Calculated band gaps of crystals of space group C222 that contain silicon

Below you will find 9 crystals of space group C222 that contain silicon, together with their band gaps. These numbers were calculated using CP2K and LDA. Note for beginners: the structures were not relaxed with the same method. That step was done beforehand with PBE. The mean atomic mass in the table is not a result of the calculations. It follows directly from the chemical formula.

| crystal | mean atomic mass (u) | band gap (eV) |
|---|---|---|
| TiMo2Si6 | 45 | 0.0 |
| Zr2CrSi6 | 45 | 0.0 |
| Cr2MoSi6 | 41 | 0.2 |
| Ti2MoSi6 | 40 | 0.0 |
| TiCr2Si6 | 36 | 0.0 |
| Si2SnO6 | 30 | 3.1 |
| ZrSi2O6 | 27 | 4.9 |
| Si2GeO6 | 25 | 4.5 |
| TiSi2O6 | 22 | 4.0 |

Averaged over the 4 crystals that contain oxygen, the band gap is 4.1 eV, compared with 0.0 eV for the remaining crystals. As a rule, crystals with a larger band gap have a lower mean atomic mass, though there are exceptions. Not every pair follows this. The mean atomic mass of Cr2MoSi6 (41 u) is higher than that of TiCr2Si6 (36 u), even though Cr2MoSi6 has a larger band gap, 0.2 eV against 0.0 eV. The same thing happens with ZrSi2O6 and TiSi2O6. Although ZrSi2O6 has a larger band gap than TiSi2O6 (4.9 eV versus 4.0 eV), its mean atomic mass is higher (27 u versus 22 u).